# Net spin moment per atom and density of states near the Fermi level of crystals that contain copper

The table below lists the net spin moment per atom and density of states near the Fermi level of 7 crystals that contain copper, calculated with revTPSS in VASP. Before these calculations, all structures had been relaxed with PBE.

| crystal | net moment per atom (μB) | DOS within 0.2 eV of the Fermi level (states/eV per atom) |
|---|---|---|
| Fe2Co3Cu3 (P-4m2) | 1.3 | 0.7 |
| CoCu2Sn (P4/mmm) | 0.1 | 0.6 |
| Co3Cu5 (P2/m) | 0.6 | 0.7 |
| Mn2ZnCu (P4/mmm) | 1.8 | 0.8 |
| SmCuBiO4 (I4mm) | 0.7 | 0.7 |
| Co5Cu3 (Pmm2) | 1.1 | 0.8 |
| NiCu (C2/m) | 0.1 | 1.1 |

In this table, the net spin moment per atom and the density of states near the Fermi level show no clear relation.